Below are 10 films that contain tungsten with their work function and density of states near the Fermi level. All values were calculated with PBE in CP2K. These calculations start from structures relaxed earlier with PBEsol.

```
crystal,crystal structure,film,work function (eV),DOS within 0.2 eV of the Fermi level (states/eV per atom)
W6C5(110),C2/m,13.1 Å,4.332,0.387
W3Si4Ge2(010),Fmm2,20.6 Å,4.292,0.402
Ru2W2SeO7(010),–,"14 Å, Se at the surface",4.640,0.448
WP2(100),C2/m,7.4 Å,4.870,0.506
IrWO4(100),Cmmm,6.5 Å,5.608,0.532
NbW2SiGe5(010),Cm,9.3 Å,4.271,0.684
NbW2Mo4(0001),–,"13 Å, Nb at the surface",3.404,0.855
WMo(001),Pmmm,6.7 Å,4.738,0.858
WMo2(010),Fmmm,6.7 Å,4.791,0.893
NiW(110),P4/mmm,7.5 Å,4.400,0.920
```

The density of states near the Fermi level ranges from 0.387 states/eV per atom for W6C5(110) up to 0.920 states/eV per atom for NiW(110). Comparing work function with density of states near the Fermi level across these crystals, I find no recognisable pattern. The 3 crystals that contain molybdenum have a mean density of states near the Fermi level of 0.869 states/eV per atom, compared with 0.554 states/eV per atom for the rest.